## Formation energy and band gap on the k-point mesh of crystals of four elements

We report here the formation energy and band gap on the k-point mesh of 18 crystals of four elements, as calculated at the PBE+U level in VASP. A gap below 0.1 eV counts as zero.

| crystal | structure | formation energy (eV/atom) | gap on the k-point mesh (eV) |
|---|---|---|---|
| Cs3V3C2O12 | P-62m | −2.104 | 0.00 |
| Na7V2Co3O12 | C2 | −1.797 | 0.00 |
| EuZn4Be4Al4 | C2/m | 0.085 | 0.00 |
| VPdPb3O6 | R-3c | −1.431 | 0.00 |
| Mn4CdCoO8 | F-43m | −1.782 | 0.00 |
| MnRe6Pb2O18 | R-3m | −1.881 | 0.00 |
| Ba4VRuO8 | P4/mmm | −2.707 | 0.00 |
| K2Na2Mn3O6 | P-1 | −1.789 | 0.37 |
| Sr3CrNiO6 | R-3c | −2.532 | 1.20 |
| LiVHgF6 | P-31c | −2.727 | 1.46 |
| Na2VFeO4 | C2 | −2.072 | 1.56 |
| Cs2MnFeF8 | P2_1/c | −2.905 | 2.00 |
| CsRbV2F10 | Pmc2_1 | −3.171 | 2.23 |
| Sr2Ti4Fe2O13 | C2/m | −3.081 | 2.48 |
| NaFeCoF6 | P4_2nm | −2.662 | 2.60 |
| Sr4Mg3FeF16 | Cm | −3.865 | 3.57 |
| Rb4MgMn3F12 | Im-3m | −3.154 | 3.76 |
| Cs2LiCrF6 | P-3m1 | −3.140 | 4.33 |

Crystals with a larger band gap on the k-point mesh generally have a lower formation energy. K2Na2Mn3O6 and Cs3V3C2O12 depart from this pattern: with 0.37 eV against 0.00 eV, K2Na2Mn3O6 has the larger band gap on the k-point mesh, yet its formation energy of −1.789 eV/atom is higher than the −2.104 eV/atom found for Cs3V3C2O12. Another departure from the tendency concerns Na2VFeO4 and Ba4VRuO8, with band gap on the k-point mesh values of 1.56 eV and 0.00 eV and formation energy values of −2.072 eV/atom and −2.707 eV/atom, respectively, so that the larger band gap on the k-point mesh is here accompanied by the higher formation energy. The highest formation energy in the table is that of EuZn4Be4Al4 (0.085 eV/atom), and the lowest is that of Sr4Mg3FeF16 (−3.865 eV/atom).